# Data set on films that contain indium, with surface energy and mean nearest-neighbour distance

This entry records surface energy and mean nearest-neighbour distance of 11 films that contain indium. The values were calculated with MACE-MPA-0, using MACE.

| crystal | crystal structure | film | surface energy (J/m²) | mean nearest-neighbour distance (Å) |
|---|---|---|---|---|
| MgAlInO4(11-20) | R3m | 8.2 Å | 1.1 | 1.9300 |
| ScAlInN3(010) | Imm2 | 8.9 Å | 0.8 | 2.1103 |
| AlInP2(11-20) | R3m | 6.1 Å | 0.7 | 2.3933 |
| Ga2InP3(010) | Imm2 | 17.7 Å | 0.6 | 2.4042 |
| GaIn4As2P3(11-20) | R3m | 6.2 Å | 0.5 | 2.5220 |
| In2SbAs(11-20) | R3m | 6.8 Å | 0.4 | 2.6927 |
| GaIn3As4(11-20) | R3m | 4.3 Å | 0.4 | 2.5546 |
| GaIn2Sb2As(010) | Imm2 | 13.5 Å | 0.4 | 2.6682 |
| ZrInCuBi(100) | P4/nmm | 8.4 Å | 0.4 | 2.7824 |
| Ga2In3Te3Se2(100) | C2/m | 9.5 Å | 0.2 | 2.7542 |
| GaIn3Te2Se2(100) | C2 | 8.2 Å | 0.1 | 2.6789 |

Of the crystals listed, MgAlInO4(11-20) had the highest surface energy, 1.1 J/m², and GaIn3Te2Se2(100) the lowest surface energy, 0.1 J/m². Where the surface energy was higher, the mean nearest-neighbour distance was mostly smaller. Against this tendency, ZrInCuBi(100) had a higher surface energy than GaIn3Te2Se2(100) (0.4 J/m² and 0.1 J/m²) but a larger mean nearest-neighbour distance (2.7824 Å and 2.6789 Å). Of the crystals listed, 3 contain aluminium. Their mean surface energy was 0.9 J/m², that of the others 0.4 J/m².